### Point defects in crystals that contain nitrogen: distance to the site's neighbours and change in volume per atom

Below are 7 point defects in crystals that contain nitrogen with their distance to the site's neighbours and change in volume per atom. The values come from calculations with PET-MAD-S 1.6, run in UPET 0.3.1.

\begin{tabular}{lrrrr}
\hline
crystal & crystal structure & defect & mean distance to neighbours (Å) & change in volume (\%) \\
\hline
Hf4N3 & R3m & 8.33\% H & 2.3184 & 0.17 \\
TaWN2 & Pmm2 & 16.7\% O & 2.2436 & 0.36 \\
MoN & P6\_3/mmc & 6.25\% O & 2.2579 & 0.54 \\
Ga6AsP2N3 & P3m1 & 5.56\% Mg & 2.3791 & 0.54 \\
ZrTi3Nb2N6 & P4/mmm & 16.7\% C & 2.1492 & 0.84 \\
NbN & NiAs type & Ag-doped, cell of 36 atoms & 2.3532 & 0.93 \\
Ti2Mo2CN & I-4m2 & P-doped, cell of 30 atoms & 2.2906 & 4.50 \\
\hline
\end{tabular}

The change in volume per atom ranges from 0.17 % for Hf4N3 with 8.33% H to 4.50 % for P-doped Ti2Mo2CN. No clear tendency connects the change in volume per atom with the distance to the site's neighbours in these crystals.